Listed here are the density of states near the Fermi level and mean nearest-neighbour distance of 11 crystals of three elements, each value calculated with revPBE in VASP.

```
crystal	structure	DOS within 0.2 eV of the Fermi level (states/eV per atom)	mean nearest-neighbour distance (Å)
YZrHf2	Pmm2	0.865	3.21
TiRe2Mo	Heusler	0.390	2.71
ZrAgS2	R3m	0.436	2.66
HfAgS2	R3m	0.444	2.65
TiCr2Mo	Heusler	1.039	2.62
Zr2TlC	P6_3/mmc	0.310	2.55
Zr2InC	P6_3/mmc	0.286	2.54
Zr2SnC	P6_3/mmc	0.407	2.53
W2SiC	R-3m	0.661	2.28
WMoC	P3m1	0.502	2.13
VFeC	P3m1	0.917	1.97
```

No crystal here has a mean nearest-neighbour distance above that of YZrHf2 (3.21 Å) or below that of VFeC (1.97 Å). Knowing the mean nearest-neighbour distance of a crystal in this table tells little about its density of states near the Fermi level. The density of states near the Fermi level of ZrAgS2 is 0.436 states/eV per atom and that of TiCr2Mo is 1.039 states/eV per atom, although the mean nearest-neighbour distance of the two hardly differs (2.66 Å and 2.62 Å).